**Table of density of states near the Fermi level and work function for films with (010) faces**

The table lists the density of states near the Fermi level and work function of 20 films with (010) faces, calculated with PBE in GPAW.

```
crystal          crystal structure                     film  DOS within 0.2 eV of the Fermi level (states/eV per atom)  work function (eV)
Hf2CN(010)                    Pmmn                    6.9 Å                                                       0.21                2.80
Zr2CoP(010)                 P2_1/m                    3.6 Å                                                       1.01                3.50
Sc2Nb2AgAu(010)                 Cm                    4.5 Å                                                       0.98                3.58
FeCoB(010)                    Ima2                   10.1 Å                                                       0.85                3.82
ZrGa2(010)                    Cmmm                   13.0 Å                                                       0.35                3.86
TiNbSiGe(010)                   Cm                    3.6 Å                                                       0.92                3.94
ZnAuGe2(010)                Pmn2_1                   13.0 Å                                                       0.33                4.27
CuAuSn2(010)                  Imm2                    5.3 Å                                                       0.64                4.35
GaAlSb2(010)                    Cm                    5.6 Å                                                       0.36                4.37
Ga2Hg(010)                       –  12 Å, Hg at the surface                                                       0.55                4.38
NbMn(010)                        –  11 Å, Mn at the surface                                                       1.00                4.40
TiNbO4(010)                   Cmmm                   13.6 Å                                                       0.60                4.41
NiGe(010)                        –  10 Å, Ni at the surface                                                       0.41                4.57
TiSi2(010)                       –  10 Å, Si at the surface                                                       0.54                4.61
TaMo(010)                     Cmmm                    9.3 Å                                                       0.82                4.64
TiWO4(010)                    Cmmm                    3.5 Å                                                       0.75                4.65
CoNiSiGe(010)               Pmn2_1                   15.9 Å                                                       0.67                4.68
RhSi(010)                   P2_1/c                    4.6 Å                                                       0.45                4.75
FeCo(010)                   P2_1/m                    8.0 Å                                                       0.94                4.82
PtSi(010)                        –   7 Å, Pt at the surface                                                       0.38                4.87
```

- We see no clear trend linking the density of states near the Fermi level to the work function in these data.
- Zr2CoP(010) has the highest density of states near the Fermi level in the table, at 1.01 states/eV per atom, and Hf2CN(010) the lowest, at 0.21 states/eV per atom.
- Zr2CoP(010) and NbMn(010) agree closely in density of states near the Fermi level at 1.01 states/eV per atom and 1.00 states/eV per atom, but their work functions of 3.50 eV and 4.40 eV are clearly apart.
- The mean density of states near the Fermi level is 0.88 states/eV per atom over the 4 crystals that contain niobium and 0.58 states/eV per atom over the others.